### Density of states near the Fermi level, work function and maximum atomic spin moment of films with (110) faces

The table lists the density of states near the Fermi level, work function and maximum atomic spin moment of 16 films with (110) faces, calculated with LDA in VASP. The crystal structures were relaxed beforehand with PBEsol.

| crystal | crystal structure | film | DOS within 0.2 eV of the Fermi level (states/eV per atom) | work function (eV) | max. spin moment of an atom (μB) |
|---|---|---|---|---|---|
| MnRh2Sn(110) | Heusler | 8.8 Å | 0.617 | 4.87 | 3.771 |
| Mn2FeNi(110) | P4mm | 3.5 Å | 1.382 | 4.77 | 3.405 |
| FeRu2Pb(110) | Heusler | 11.0 Å | 1.190 | 4.71 | 3.037 |
| FePt(110) | P4/mmm | 9.5 Å | 0.954 | 5.29 | 2.978 |
| Fe2PdPt(110) | Pmmm | 8.7 Å | 1.004 | 5.31 | 2.902 |
| MnCdCoSi(110) | P4mm | 7.8 Å | 0.761 | 4.74 | 2.846 |
| MnAlCo2(110) | Heusler | 9.9 Å | 1.030 | 5.02 | 2.820 |
| Fe2CoNi(110) | P4/mmm | 8.1 Å | 0.963 | 5.09 | 2.817 |
| Fe2NiPt(110) | Pmmm | 6.3 Å | 0.974 | 5.40 | 2.755 |
| MnAl2Fe(110) | P4/mmm | 8.1 Å | 1.000 | 4.81 | 2.622 |
| Fe3Si(110) | Fm-3m | 7.8 Å | 0.991 | 5.13 | 2.483 |
| AlFe(110) | CsCl type | 8.0 Å | 1.108 | 4.80 | 1.725 |
| TaMn2Al(110) | Heusler | 4.2 Å | 0.887 | 4.72 | 1.661 |
| AlCoCu(110) | half-Heusler | 7.7 Å | 0.950 | 4.72 | 1.562 |
| Sc2TiN3(110) | – | 10 Å, Ti at the surface | 0.482 | 3.96 | 0.274 |
| Al2CoAg(110) | P4/mmm | 6.0 Å | 0.774 | 4.97 | 0.197 |

Within this table, the maximum atomic spin moment does not follow the work function in any clear way. At nearly equal work function, 4.77 eV for Mn2FeNi(110) and 4.80 eV for AlFe(110), the two crystals differ clearly in maximum atomic spin moment, with 3.405 μB and 1.725 μB. Of all entries, Fe2NiPt(110) has the largest work function (5.40 eV) and Sc2TiN3(110) the smallest (3.96 eV). The mean work function is 5.33 eV for the 3 crystals that contain platinum and 4.79 eV for the others.